We start from a table of 7 crystals of space group Cmcm. For each one it gives the minimum direct gap and refractive index, as calculated with PBE in Quantum ESPRESSO.

| crystal | minimum direct gap (eV) | long-wavelength refractive index |
|---|---|---|
| CaBi2O4 | 1.440 | 2.67 |
| NaBF4 | 7.979 | 1.32 |
| AgBF4 | 3.248 | 1.45 |
| NaHO | 2.814 | 1.53 |
| KTaO3 | 4.180 | 1.65 |
| CsAuSe | 1.827 | 2.08 |
| TlCl | 2.599 | 2.08 |

The minimum direct gap ranges from 1.440 eV for CaBi2O4 up to 7.979 eV for NaBF4. On the whole, the minimum direct gap decreases as the refractive index increases. A case that runs against it is KTaO3, whose refractive index of 1.65 exceeds the 1.45 of AgBF4, while its minimum direct gap of 4.180 eV is larger than the value for AgBF4, 3.248 eV.